Crystals of the CsCl type: calculated density and lattice parameter a

This table holds calculated values, not measured ones: the density and lattice parameter a of 6 crystals of the CsCl type, obtained with SCAN+rVV10 in VASP. The column for mean atomic mass needs no calculation. It follows from the formula of each crystal.

| crystal | mean atomic mass (u) | density (g/cm³) | a (Å) |
|---|---|---|---|
| SnSe | 98.84 | 6.72 | 3.6555 |
| PbSe | 143.09 | 9.09 | 3.7397 |
| ZnO | 40.69 | 7.41 | 2.6324 |
| NiO | 37.35 | 7.23 | 2.5788 |
| GeSe | 75.80 | 6.23 | 3.4323 |
| MgO | 20.15 | 3.77 | 2.6085 |

The lattice parameter a ranges from 2.5788 Å for NiO to 3.7397 Å for PbSe. On the whole, the mean atomic mass is higher where the lattice parameter a is larger, though not in every case.

Compare MgO with NiO. Although MgO has the larger lattice parameter a, 2.6085 Å against 2.5788 Å, its mean atomic mass of 20.15 u is lower than that of NiO, 37.35 u. For GeSe 3.4323 Å, SnSe 3.6555 Å, PbSe 3.7397 Å, where one element is replaced by the next heavier member of its group, the lattice parameter a goes up every time. The 3 crystals that contain selenium have a mean lattice parameter a of 3.6092 Å, the others one of 2.6066 Å.